Calculated phonon-limited electron mobility at 300 K, minimum direct gap, phonon-limited hole mobility at 300 K and volume per atom of crystals that contain nitrogen

The table below holds the phonon-limited electron mobility at 300 K, minimum direct gap, phonon-limited hole mobility at 300 K and volume per atom of 6 crystals that contain nitrogen, obtained from r2SCAN+D3(BJ) calculations performed in VASP 6.6.1. The mobility also draws on other calculations: HSE06 bands from VASP, and GGA electron–phonon couplings from Quantum ESPRESSO.

<table>
<tr><th>crystal</th><th>structure</th><th>electron mobility at 300 K (cm²/(V s))</th><th>minimum direct gap (eV)</th><th>hole mobility at 300 K (cm²/(V s))</th><th>volume per atom (Å³)</th></tr>
<tr><td>AlH2N</td><td>P3m1</td><td>34.21</td><td>5.668</td><td>25.28</td><td>9.49</td></tr>
<tr><td>GaH2N</td><td>P3m1</td><td>230.32</td><td>3.937</td><td>15.75</td><td>10.16</td></tr>
<tr><td>InH2N</td><td>P3m1</td><td>226.29</td><td>2.284</td><td>13.02</td><td>12.78</td></tr>
<tr><td>AlBAsN</td><td>Amm2</td><td>147.79</td><td>2.719</td><td>100.42</td><td>16.06</td></tr>
<tr><td>GaBAsN</td><td>Amm2</td><td>78.36</td><td>1.971</td><td>110.97</td><td>16.30</td></tr>
<tr><td>InBAsN</td><td>Amm2</td><td>243.08</td><td>1.284</td><td>104.51</td><td>19.32</td></tr>
</table>

A larger volume per atom mostly goes with a higher phonon-limited hole mobility at 300 K. The trend does not hold for InH2N and AlH2N. Although the volume per atom of InH2N is larger (12.78 Å³ versus 9.49 Å³), its phonon-limited hole mobility at 300 K, 13.02 cm²/(V s), is lower than that of AlH2N, 25.28 cm²/(V s). Along the series AlBAsN 100.42 cm²/(V s), GaBAsN 110.97 cm²/(V s), InBAsN 104.51 cm²/(V s), where one element moves down its group, the phonon-limited hole mobility at 300 K does not change monotonically. Crystals that contain boron, 3 in number, average 105.30 cm²/(V s) in phonon-limited hole mobility at 300 K, while the rest average 18.02 cm²/(V s). With 110.97 cm²/(V s), GaBAsN shows the highest phonon-limited hole mobility at 300 K. InH2N shows the lowest, with 13.02 cm²/(V s).